### Computed volume per atom and Fermi velocity of crystals that contain gallium

Calculated with PBE in Quantum ESPRESSO, the volume per atom and Fermi velocity of 9 crystals that contain gallium are collected in the table below.

```
crystal            volume per atom (Å³)  mean Fermi velocity (×10⁵ m/s)
GaNi2Ru (Heusler)                  12.6                            1.67
GaInSbP (P3m1)                     28.1                            3.41
NbGaCo2 (P4/mmm)                   13.0                            3.81
TaGa2 (P6/mmm)                     16.3                            4.32
GaN (WC type)                      10.3                            4.94
CaGa (Cmcm)                        25.8                            5.49
GaNiCuPd (F-43m)                   13.1                            5.54
AlGaNi2 (P4/mmm)                   12.3                            6.94
GaInSe2 (P4/mmm)                   23.7                            7.70
```

Fermi velocity shows no clear dependence on volume per atom here. Of all entries, GaInSbP has the largest volume per atom, at 28.1 Å³, and GaN the smallest, at 10.3 Å³.